Computed elastic constant C13, elastic constant C12, formation energy and maximum zone-centre phonon frequency without LO shift across crystals that contain gallium

Calculations with CP2K 2026.2 at the LDA level have now been completed for 15 crystals that contain gallium, and the table gives their elastic constant C13, elastic constant C12, formation energy and maximum zone-centre phonon frequency without LO shift.

```
crystal            C13 (GPa)  C12 (GPa)  formation energy (eV/atom)  max. phonon at Γ, no LO shift (cm⁻¹)
Ga2SeS (P-6m2)          12.7         31                       −0.66                                   351
AlGaIn2Sb4 (R3m)        28.0         34                       −0.12                                   317
GaIn2Sb3 (I-4m2)        37.5         23                       −0.11                                   206
GaIn2SbP2 (P3m1)        34.7         43                       −0.20                                   352
Ga3InTe4 (P3m1)         10.7         21                       −0.32                                   285
Al2GaBiAs2 (P3m1)       31.0         39                       −0.22                                   366
Al2GaAs3 (P3m1)         36.5         45                       −0.44                                   378
GaSb (wurtzite)         23.4         36                       −0.14                                   230
GaInS2 (P4/mmm)         48.3         68                       −0.55                                   256
Ga2TeSe (R3m)           13.3         23                       −0.42                                   295
GaBP2 (P3m1)            41.8         54                       −0.17                                   722
Ga2SeS (P-3m1)          11.3         30                       −0.66                                   345
GaInSeS (P6_3mc)        12.8         28                       −0.59                                   306
Al2GaNi2 (P3m1)         78.8        105                       −0.60                                   373
GaBP2 (R3m)             52.9         54                       −0.18                                   737
```

The highest elastic constant C13 in the table belongs to Al2GaNi2, at 78.8 GPa, and the lowest to Ga3InTe4, at 10.7 GPa. Where the elastic constant C12 is higher, the elastic constant C13 is usually higher too.

Against this trend, GaSb has a higher elastic constant C12 than GaIn2Sb3 (36 GPa and 23 GPa), but its elastic constant C13 of 23.4 GPa is lower than the 37.5 GPa of GaIn2Sb3. Averaged over the 4 crystals that contain selenium, the elastic constant C13 is 12.5 GPa, compared with 38.5 GPa for all others.

Calculations of this kind do not show whether all of these crystals can be made, and some exist only on paper.